**Calculated density and formation energy of crystals that contain lead**

I used MACE with MACE-MPA-0 to calculate the density and formation energy of 14 crystals that contain lead. The table collects the results.

```json
[
  {"crystal": "La2SiPbO6 (I4/m)", "density (g/cm³)": 7.361, "formation energy (eV/atom)": -2.695},
  {"crystal": "SrTa2PbO6 (P4/mmm)", "density (g/cm³)": 9.247, "formation energy (eV/atom)": -2.635},
  {"crystal": "Ti2GePbO6 (I4mm)", "density (g/cm³)": 5.489, "formation energy (eV/atom)": -2.430},
  {"crystal": "HfPbSO2 (P4/mmm)", "density (g/cm³)": 8.315, "formation energy (eV/atom)": -2.124},
  {"crystal": "Al2SnPbO6 (R32)", "density (g/cm³)": 7.150, "formation energy (eV/atom)": -2.109},
  {"crystal": "SiPbO3 (R32)", "density (g/cm³)": 7.894, "formation energy (eV/atom)": -1.748},
  {"crystal": "NbRuPb2O6 (I4/m)", "density (g/cm³)": 8.768, "formation energy (eV/atom)": -1.689},
  {"crystal": "Mg3SnPb2Se6 (C2/m)", "density (g/cm³)": 5.934, "formation energy (eV/atom)": -0.846},
  {"crystal": "MgPbSeS (P3m1)", "density (g/cm³)": 4.510, "formation energy (eV/atom)": -0.833},
  {"crystal": "TiPbSe3 (P4mm)", "density (g/cm³)": 5.670, "formation energy (eV/atom)": -0.750},
  {"crystal": "GePbSe2 (P4/mmm)", "density (g/cm³)": 6.782, "formation energy (eV/atom)": -0.320},
  {"crystal": "Ca2MgGe2Pb (I-4)", "density (g/cm³)": 4.454, "formation energy (eV/atom)": -0.287},
  {"crystal": "GaPb2 (I4/mmm)", "density (g/cm³)": 9.696, "formation energy (eV/atom)": 0.046},
  {"crystal": "ZnPb3 (I4/mmm)", "density (g/cm³)": 9.986, "formation energy (eV/atom)": 0.120}
]
```

The density of ZnPb3, 9.986 g/cm³, is the highest in the table, and that of Ca2MgGe2Pb, 4.454 g/cm³, is the lowest. In these data the formation energy shows no clear dependence on the density. Averaged over the 3 crystals that contain magnesium, the density is 4.966 g/cm³. For the rest it is 7.851 g/cm³.

These results say nothing about whether each crystal can be made. Some of the crystals have so far been described only on paper.